Calculated density and volume per atom for crystals that contain hafnium

Below you will find 14 crystals that contain hafnium. Their density and volume per atom were calculated with optPBE-vdW, and VASP 6.6.1 was the program used.

```
crystal,structure,density (g/cm³),volume per atom (Å³)
Hf2TiSe4S2,P-3m1,6.01,24.1
HfNbN2,P6_3/mmc,10.98,11.3
HfSe2,CdI2 type,7.08,26.3
Hf3TiSe8,P-3m1,6.60,25.5
HfCdO3,I4/mcm,8.59,13.1
HfMoTe2S2,P-6m2,7.03,23.4
HfTi3Se8,P-3m1,5.55,23.8
Hf4C3O,Cmmm,12.73,12.5
HfO2,Pca2_1,10.30,11.3
HfTiSe4,P2/m,6.09,24.6
Hf3SeS5,R3,6.03,23.7
Hf5Se3S,Cm,10.16,21.1
ZrHfN2,P6_3/mmc,10.26,12.0
HfTaN2,P6_3/mmc,14.26,11.3
```

The highest density belongs to HfTaN2, at 14.26 g/cm³. At the other end sits HfTi3Se8, whose density of 5.55 g/cm³ is the lowest in the table. Next, compare density and volume per atom. In this table, a higher density usually goes along with a smaller volume per atom. Not every pair follows it. Compare HfSe2 and HfTi3Se8: the density of HfSe2 is 7.08 g/cm³, that of HfTi3Se8 is 5.55 g/cm³, but for the volume per atom we find 26.3 Å³ for HfSe2 and 23.8 Å³ for HfTi3Se8, so the volume per atom of HfSe2 is larger. HfSe2 has the larger volume per atom, yet it is the denser of the two. The reason is that its atoms are heavier on average: 112 u against 79 u for HfTi3Se8. Density is mean atomic mass divided by volume per atom, so the heavier atoms of HfSe2 more than make up for the extra room. Even with almost the same density, 10.16 g/cm³ for Hf5Se3S and 10.26 g/cm³ for ZrHfN2, these two crystals differ clearly in volume per atom, at 21.1 Å³ and 12.0 Å³. Here is another way to group the data. Taking only the 3 crystals that contain nitrogen, the mean density is 11.83 g/cm³. All the others give 7.83 g/cm³.